### Volume per atom and density for a set of crystals that contain antimony

For 14 crystals that contain antimony we calculated the volume per atom and density with SevenNet-l3i5, using SevenNet 0.13.0, and collected the results in the table below. No calculation went into the mean atomic mass. It is derived from the formula of each crystal.

```
crystal,structure,volume per atom (Å³),density (g/cm³),mean atomic mass (u)
Al3SbN2,P3m1,15.7,4.072,38.45
CoSbO4,I-4m2,12.4,5.463,40.78
NbSbO4,Pnna,14.5,5.337,46.44
Li2BiSbS4,Pmma,21.9,4.481,59.11
Sr2BiSbO6,C2/m,15.3,6.539,60.20
NaFe2Sb2,I4/mmm,21.5,5.851,75.64
Mn2Sb,P4/nmm,16.6,7.709,77.21
TaPb2SbO6,Fm-3m,15.3,8.836,81.31
Al3In5Sb5P3,Pm,30.1,4.678,84.80
TiSb,NiAs type,22.2,6.343,84.81
Ge3Sb2Te3S3,Cm,28.6,4.956,85.49
Zr5AlSb3,P6_3/mcm,21.4,7.301,94.26
GaIn4Sb5,Cm,35.2,5.369,113.78
La5Sb3,P6_3/mcm,33.2,6.635,132.48
```

As a rule, the volume per atom is larger where the mean atomic mass is higher. This is a tendency, not a strict law. TaPb2SbO6 and Li2BiSbS4 are an example where the tendency fails: the mean atomic mass of TaPb2SbO6 is higher (81.31 u against 59.11 u), and still its volume per atom, 15.3 Å³, is smaller than the 21.9 Å³ found for Li2BiSbS4. Of the crystals listed, GaIn4Sb5 has the largest volume per atom (35.2 Å³) and CoSbO4 the smallest (12.4 Å³). On average, the volume per atom is 14.4 Å³ for the 4 crystals that contain oxygen, and 24.6 Å³ for the rest.